Crystals of space group P-4m2 that contain phosphorus: density, lattice parameter a and bulk modulus

Below are density, lattice parameter a and bulk modulus for 6 crystals of space group P-4m2 that contain phosphorus. They come from calculations with PBEsol, carried out in ABINIT. The mean atomic masses were worked out from the formulas alone.

| crystal | mean atomic mass (u) | density (g/cm³) | a (Å) | bulk modulus (GPa) |
|---|---|---|---|---|
| AlBP2 | 25 | 2.6 | 3.47 | 115.3 |
| GaBP2 | 36 | 3.8 | 3.48 | 117.2 |
| GaAlP2 | 40 | 3.2 | 3.86 | 87.3 |
| Al2Ga3InP6 | 47 | 3.7 | 3.91 | 82.0 |
| Ga2AsP | 61 | 4.8 | 3.92 | 77.0 |
| Ga2SbP | 73 | 5.0 | 4.08 | 64.9 |

Every crystal keeps its place whether the table is sorted by mean atomic mass or by lattice parameter a. The lattice parameter a is largest for Ga2SbP, with 4.08 Å, and smallest for AlBP2, with 3.47 Å.